Calculated bulk modulus, Poisson's ratio, mean nearest-neighbour distance and density of states near the Fermi level of crystals of three elements

The table below lists 12 crystals of three elements with their bulk modulus, Poisson's ratio, mean nearest-neighbour distance and density of states near the Fermi level. All values were calculated with PBEsol in GPAW.

\begin{tabular}{lrrrrr}
\hline
crystal & structure & bulk modulus (GPa) & Poisson's ratio & mean nearest-neighbour distance (Å) & DOS within 0.2 eV of the Fermi level (states/eV per atom) \\
\hline
Ga2BSb3 & P3m1 & 63.3 & 0.2528 & 2.45 & 0.0 \\
TaNbN2 & Pmm2 & 351.1 & 0.2173 & 2.21 & 0.1 \\
CsHgCl3 & cubic perovskite & 34.7 & 0.3431 & 2.86 & 0.1 \\
WMo2C3 & Cm & 384.4 & 0.2151 & 2.18 & 0.2 \\
ZrTiN2 & P4/mmm & 278.0 & 0.2353 & 2.20 & 0.4 \\
InNiBi & half-Heusler & 85.8 & 0.3457 & 2.74 & 0.4 \\
LuYCu2 & Heusler & 82.7 & 0.2873 & 2.93 & 0.5 \\
TiCrSi2 & Imm2 & 172.5 & 0.2916 & 2.47 & 0.5 \\
Ca2LiIn & Heusler & 30.2 & 0.2143 & 3.30 & 0.5 \\
ZrNi2Sn & Heusler & 166.4 & 0.3564 & 2.69 & 0.6 \\
AlNiRh & P3m1 & 196.7 & 0.3037 & 2.47 & 0.6 \\
AlFe2Mo & Heusler & 244.5 & 0.3664 & 2.51 & 0.9 \\
\hline
\end{tabular}

The bulk modulus ranges from 30.2 GPa for Ca2LiIn up to 384.4 GPa for WMo2C3. Crystals with a larger mean nearest-neighbour distance tend to have a lower bulk modulus, though not in every case. The tendency does not hold for ZrNi2Sn and Ga2BSb3. The mean nearest-neighbour distance of ZrNi2Sn is 2.69 Å and that of Ga2BSb3 is 2.45 Å, but the bulk modulus of ZrNi2Sn (166.4 GPa) is higher than that of Ga2BSb3 (63.3 GPa).